The table below gives bulk modulus and volume per atom for 8 crystals that contain lead, calculated with PBE using GPAW.

```
crystal              bulk modulus (GPa)  volume per atom (Å³)
PbBi (rock salt)                   39.8                34.681
SnPb3Se4 (P4/mmm)                  47.6                29.332
Pb4Se3S (Pm-3m)                    47.1                29.273
Sn2Pb2SeS3 (P4/mmm)                52.2                26.769
Si3Ge4Pb (P-43m)                   59.8                24.382
SiPbC2 (P3m1)                     135.5                14.410
ZrTiPb2O6 (Amm2)                   62.5                14.137
HfTiPb2O6 (Fm-3m)                 169.8                13.438
```

PbBi has the largest volume per atom in the table, at 34.681 Å³. The smallest volume per atom belongs to HfTiPb2O6, at 13.438 Å³. As a rule, the volume per atom is smaller where the bulk modulus is higher. This is a tendency, not a strict law. SnPb3Se4 and Pb4Se3S go against this tendency. SnPb3Se4 has the higher bulk modulus of the two (47.6 GPa against 47.1 GPa), yet its volume per atom (29.332 Å³) is larger than that of Pb4Se3S (29.273 Å³). Of the crystals in the table, 3 contain selenium. Their volume per atom averages 28.458 Å³, while the other crystals average 20.210 Å³.